**Results for crystals of space group Pmmn: band gaps**

For this sheet I ran r2SCAN+D3(BJ) calculations in GPAW on 9 crystals of space group Pmmn. The table gives the resulting band gaps. The mean atomic mass is not a result of my calculations. It follows directly from the formula.

\begin{tabular}{lrr}
\hline
crystal & band gap (eV) & mean atomic mass (u) \\
\hline
TiBrO & 0.000 & 47.9 \\
ReMoS4 & 0.000 & 68.4 \\
CuTe & 0.000 & 95.6 \\
Nb2S5 & 0.881 & 49.4 \\
WMoS4 & 1.007 & 68.0 \\
WMoSe4 & 1.013 & 99.3 \\
ZrIN & 1.696 & 77.4 \\
ZrBrN & 2.236 & 61.7 \\
AlClO & 6.792 & 26.1 \\
\hline
\end{tabular}

Sorting the crystals by band gap does not bring their mean atomic mass into any recognisable order. For WMoS4 the band gap is 1.007 eV, for WMoSe4 it is 1.013 eV, nearly the same value. The mean atomic mass, in contrast, is 68.0 u for WMoS4 and 99.3 u for WMoSe4.